Ionisation energy and band gap of films that contain indium

Here we look at 14 films that contain indium. Their ionisation energy and band gap were calculated with PW91, using GPAW 26.7.0, and are given in the table. We did not relax the structures in this step. They had already been relaxed with PBE.

```
crystal,crystal structure,film,ionisation energy (eV),band gap (eV)
In2AsP(11-20),R3m,6.4 Å,5.109,0.6
InP(110),–,"8 Å, P at the surface",5.285,1.2
InBi(110),–,"10 Å, Bi at the surface",4.232,0.2
AlIn2AsP2(11-20),P3m1,4.2 Å,5.447,1.9
InSb(110),zinc blende,9.4 Å,4.458,0.8
NbInO4(001),P2/c,7.8 Å,6.622,2.3
In2BiAs(110),–,"10 Å, As at the surface",4.651,0.2
GaIn2As2P(100),Imm2,6.3 Å,5.048,0.5
GaInS3(11-20),R3c,9.7 Å,6.325,0.9
Al4InN5(10-10),–,"14 Å, In at the surface",4.740,0.7
Al5Ga5In5As9P6(010),–,"10 Å, P at the surface",5.154,0.8
GaInSbAs(11-20),P3m1,6.5 Å,4.826,0.5
GaInAsP(010),Pmc2_1,7.2 Å,4.928,1.1
Ga5InAs3P3(10-10),P31m,18.1 Å,5.002,0.9
```

Crystals with a larger band gap mostly also have a higher ionisation energy. One case that goes against this is InSb(110) compared with GaIn2As2P(100). With a band gap of 0.8 eV against 0.5 eV, InSb(110) has the larger band gap, but its ionisation energy of 4.458 eV is lower than the 5.048 eV of GaIn2As2P(100).